## Minimum direct gap, density and volume per atom for a set of crystals of space group P-31m

This table gives calculated values of the minimum direct gap, density and volume per atom for 8 crystals of space group P-31m. The calculations used PBE as implemented in Quantum ESPRESSO. Mean atomic masses are given for reference. They follow from the chemical formulas and are not results of the calculations.

```json
[
  {"crystal": "Li2ZrF6", "minimum direct gap (eV)": 6.830, "mean atomic mass (u)": 24.3, "density (g/cm³)": 3.50, "volume per atom (Å³)": 11.561},
  {"crystal": "Li2SnF6", "minimum direct gap (eV)": 5.043, "mean atomic mass (u)": 27.4, "density (g/cm³)": 4.02, "volume per atom (Å³)": 11.314},
  {"crystal": "Li2HfF6", "minimum direct gap (eV)": 7.747, "mean atomic mass (u)": 34.0, "density (g/cm³)": 4.93, "volume per atom (Å³)": 11.472},
  {"crystal": "CaSb2O6", "minimum direct gap (eV)": 2.946, "mean atomic mass (u)": 42.2, "density (g/cm³)": 5.02, "volume per atom (Å³)": 13.965},
  {"crystal": "ScInCu2O4", "minimum direct gap (eV)": 1.253, "mean atomic mass (u)": 43.9, "density (g/cm³)": 5.35, "volume per atom (Å³)": 13.614},
  {"crystal": "PbAs2O6", "minimum direct gap (eV)": 2.558, "mean atomic mass (u)": 50.3, "density (g/cm³)": 6.25, "volume per atom (Å³)": 13.364},
  {"crystal": "BaSb2O6", "minimum direct gap (eV)": 3.019, "mean atomic mass (u)": 53.0, "density (g/cm³)": 5.34, "volume per atom (Å³)": 16.469},
  {"crystal": "PbSb2O6", "minimum direct gap (eV)": 2.341, "mean atomic mass (u)": 60.7, "density (g/cm³)": 6.58, "volume per atom (Å³)": 15.329}
]
```

The volume per atom ranges from 11.314 Å³ for Li2SnF6 to 16.469 Å³ for BaSb2O6. Crystals with a larger volume per atom tend to have a higher mean atomic mass as well. One counterexample is CaSb2O6, whose volume per atom of 13.965 Å³ is larger than that of PbAs2O6 (13.364 Å³), although its mean atomic mass, 42.2 u, is lower than the 50.3 u of PbAs2O6. Of the crystals listed, 5 contain oxygen. Their mean volume per atom is 14.548 Å³, while that of the others is 11.449 Å³.

Measured volumes are usually slightly smaller than those from PBE, and measured densities correspondingly slightly higher.